**Computed outward shift of the neighbours, defect formation energy and maximum shift of a host atom for point defects in crystals that contain nitrogen**

Using UPET at the PET-MAD-S 1.6 level, we obtained the outward shift of the neighbours, defect formation energy and maximum shift of a host atom of 7 point defects in crystals that contain nitrogen, as listed below.

\begin{tabular}{lrrrrr}
\hline
crystal & crystal structure & defect & mean outward shift of neighbours (Å) & defect formation energy (eV) & max. shift of a host atom (Å) \\
\hline
TaNbCN & P3m1 & N-on-C antisite, cell of 36 atoms & 0.004 & -2.263 & 0.0 \\
TaWN2 & Imm2 & Ta vacancy, cell of 31 atoms & 0.064 & -0.060 & 0.1 \\
HfNbN2 & Pmma & Nb vacancy, cell of 31 atoms & 0.104 & 2.011 & 0.1 \\
Zr2HfTiN4 & R3m & Ti vacancy, cell of 31 atoms & 0.098 & 2.894 & 0.1 \\
HfTiCN & R3m & C vacancy, cell of 27 atoms & 0.088 & 1.989 & 0.1 \\
NbMoCN & P3m1 & N-on-C antisite, cell of 36 atoms & 0.022 & -0.770 & 0.0 \\
HfTi2N3 & Immm & Hf-on-Ti antisite, cell of 30 atoms & 0.030 & 0.154 & 0.1 \\
\hline
\end{tabular}

There is a clear tendency for the outward shift of the neighbours to be larger in crystals whose defect formation energy is higher. One departure from this trend involves the Ti vacancy in Zr2HfTiN4 and the Nb vacancy in HfNbN2: although the defect formation energy of the Ti vacancy in Zr2HfTiN4 is higher (2.894 eV versus 2.011 eV), its outward shift of the neighbours, 0.098 Å, is smaller than that of the Nb vacancy in HfNbN2, 0.104 Å. Separating the 4 crystals that contain hafnium from the rest gives mean outward shifts of the neighbours of 0.080 Å and 0.030 Å, respectively. At 0.104 Å, the outward shift of the neighbours of the Nb vacancy in HfNbN2 is the largest in the table. That of the N-on-C antisite in TaNbCN, 0.004 Å, is the smallest. Here, the defects carry no charge, and the energies refer to exchange of atoms with the pure elements.